Project table of crystals that contain germanium with heat capacity at 300 K and longitudinal speed of sound

This table holds the heat capacity at 300 K and longitudinal speed of sound for 19 crystals that contain germanium. None of it is measured: the numbers were computed with PBEsol, using VASP 6.6.1.

| crystal | structure | isobaric heat capacity at 300 K (J/(K·mol of atoms)) | longitudinal speed of sound (km/s) |
|---|---|---|---|
| Mg8GePb3 | Pm-3m | 24.19 | 3.98 |
| SrGe2 | CdI2 type | 24.36 | 4.17 |
| Hf2Ge | I4/mcm | 24.34 | 4.68 |
| Ca3MgGe2 | Pn-3m | 24.30 | 4.78 |
| ZnGeAs2 | I-42d | 23.40 | 4.78 |
| Sr3Ga3SiGe2H3 | R3 | 19.44 | 4.78 |
| Ba3Al3SiGe2H3 | R3 | 18.95 | 4.84 |
| Li2ZnGe | F-43m | 22.89 | 5.02 |
| Hf4Ni4Ge3Sn | P-43m | 23.60 | 5.05 |
| Mg2Ge | Pnma | 24.23 | 5.12 |
| ZrPdGe | half-Heusler | 23.76 | 5.31 |
| Ti4Ni3PtGe4 | P-43m | 22.95 | 5.90 |
| SiGe | zinc blende | 21.61 | 6.33 |
| ZnGeO3 | R-3 | 18.94 | 6.47 |
| Si5Ge3 | P-4m2 | 21.21 | 6.77 |
| GeSnO4 | I4_1md | 18.38 | 7.08 |
| Si3Ge | P-4m2 | 20.80 | 7.27 |
| Si5Ge | P3m1 | 20.52 | 7.69 |
| SiGeO4 | I4_1md | 15.89 | 9.50 |

Crystals with a higher heat capacity at 300 K tend to have a lower longitudinal speed of sound, though this is a tendency and not a strict rule. An exception to watch for is ZrPdGe. Its heat capacity at 300 K of 23.76 J/(K·mol of atoms) is above the 19.44 J/(K·mol of atoms) of Sr3Ga3SiGe2H3, and still its longitudinal speed of sound (5.31 km/s) is higher than that of Sr3Ga3SiGe2H3 (4.78 km/s). Ti4Ni3PtGe4 and Ba3Al3SiGe2H3 are another exception: Ti4Ni3PtGe4 has the higher heat capacity at 300 K (22.95 J/(K·mol of atoms) against 18.95 J/(K·mol of atoms)), yet its longitudinal speed of sound is higher (5.90 km/s against 4.84 km/s). Whether all of these crystals can be made is not something these calculations reveal. Some of them exist only on paper.